**Calculated density and mean nearest-neighbour distance of crystals of space group I4/mmm**

Below you will find 13 crystals of space group I4/mmm, together with their density and mean nearest-neighbour distance. These numbers were calculated using SIESTA 5.4.2 and WC.

```
crystal     density (g/cm³)  mean nearest-neighbour distance (Å)
Cu5Br4F               5.943                                 2.35
Fe                    8.925                                 2.40
Cd3Te2Se              7.162                                 2.89
In                    7.268                                 3.30
ZrNi2Si2              6.490                                 2.38
BaHg2As2              9.149                                 2.94
TiAl4Cu               3.297                                 2.63
V2Se5                 3.461                                 2.32
Co3Ru2Si10            5.385                                 2.32
VPd3                 10.914                                 2.70
Al4CuW                5.554                                 2.59
Ba2SnO4               6.558                                 2.24
Na                    1.050                                 3.62
```

Knowing the density of a crystal in this table tells us little about its mean nearest-neighbour distance. The highest density in this table is that of VPd3, 10.914 g/cm³, while the lowest is that of Na, 1.050 g/cm³.